Computed density of states near the Fermi level and defect formation energy for nitrogen interstitials

I ran PBE calculations in SIESTA for 16 nitrogen interstitials, and the table below gives the density of states near the Fermi level and defect formation energy that came out of them.

```
crystal,crystal structure,defect,DOS within 0.4 eV of the Fermi level (states/eV per atom),defect formation energy (eV)
CuPt7,Fm-3m,"N interstitial, cell of 33 atoms",1.06,2.2
ZnAg3,Cmmm,"N interstitial, cell of 33 atoms",0.27,1.8
TaSi2,P6_222,"N interstitial, cell of 28 atoms",0.28,1.6
SrIr2,cubic Laves,"N interstitial, cell of 25 atoms",0.83,-0.2
Ti3WSi4,Pmm2,"N interstitial, −0.5% biaxial strain in the (001) plane, cell of 33 atoms",0.55,-1.1
Mg4InSb,R-3m,"N interstitial, cell of 25 atoms",0.23,-0.5
Zr2CN,P4/mmm,"N interstitial, cell of 33 atoms",0.25,2.7
TiAl6W,C2/m,"N interstitial, cell of 25 atoms",0.36,-0.1
Hf5CN4,R-3m,"N interstitial, cell of 31 atoms",0.24,2.6
ZrTiN2,R-3m,"N interstitial, cell of 29 atoms",0.36,3.6
TiN,rock salt,"N interstitial, cell of 33 atoms",0.39,4.5
MoN,P6_3/mmc,"N interstitial, cell of 33 atoms",0.40,4.0
AlPt,P2_13,"N interstitial, cell of 33 atoms",0.21,2.5
NbV2N3,P-6m2,"N interstitial, cell of 25 atoms",0.30,4.5
FeSi2,P4/mmm,"N interstitial, cell of 25 atoms",0.38,1.2
PtTe,R-3m,"N interstitial, cell of 29 atoms",0.47,2.6
```

Averaged over the 6 crystals that contain nitrogen, the defect formation energy is 3.6 eV, compared with 1.0 eV for the rest. As far as this table goes, the density of states near the Fermi level shows no clear dependence on the defect formation energy. The defects considered are neutral, and the energies are for exchanging atoms with the pure elements.